Here are 11 films that contain aluminium with their density of states near the Fermi level and surface energy. These values come from PBEsol calculations run in the unnamed code.

```
crystal,crystal structure,film,DOS within 0.2 eV of the Fermi level (states/eV per atom),surface energy (J/m²)
TiAlRu2(110),Heusler,4.3 Å,1.13,2.6
Ta6Al7(10-11),R-3m,4.4 Å,0.76,2.2
Al4GaCo5(110),P4/mmm,8.0 Å,0.75,2.3
Al4NiIr2Ru(10-10),R-3m,3.6 Å,0.69,2.6
TaAlCu2(110),P4/mmm,10.1 Å,0.61,2.0
Ti2AlO5(001),Cmcm,14.5 Å,0.59,1.6
Al2Au(111),antifluorite,10.4 Å,0.52,1.2
Al2NiPt(100),P2_1,4.7 Å,0.48,1.8
Al2CuRh(010),C2/m,8.6 Å,0.47,1.8
ZnAl4Ni(100),I422,12.1 Å,0.44,1.3
ScAl3(111),Cu3Au type,14.1 Å,0.41,1.4
```

There is a general tendency for the surface energy to be higher when the density of states near the Fermi level is higher, but it is a tendency, not a strict rule. For Ta6Al7(10-11) and Al4NiIr2Ru(10-10), the density of states near the Fermi level is 0.76 states/eV per atom and 0.69 states/eV per atom, and the surface energy is 2.2 J/m² and 2.6 J/m². Here the crystal with the higher density of states near the Fermi level has the lower surface energy, against the tendency. Al2Au(111) and Al2CuRh(010) are also an exception. The density of states near the Fermi level of Al2Au(111) (0.52 states/eV per atom) is higher than that of Al2CuRh(010) (0.47 states/eV per atom), and still the surface energy of Al2Au(111) (1.2 J/m²) is lower than the 1.8 J/m² of Al2CuRh(010).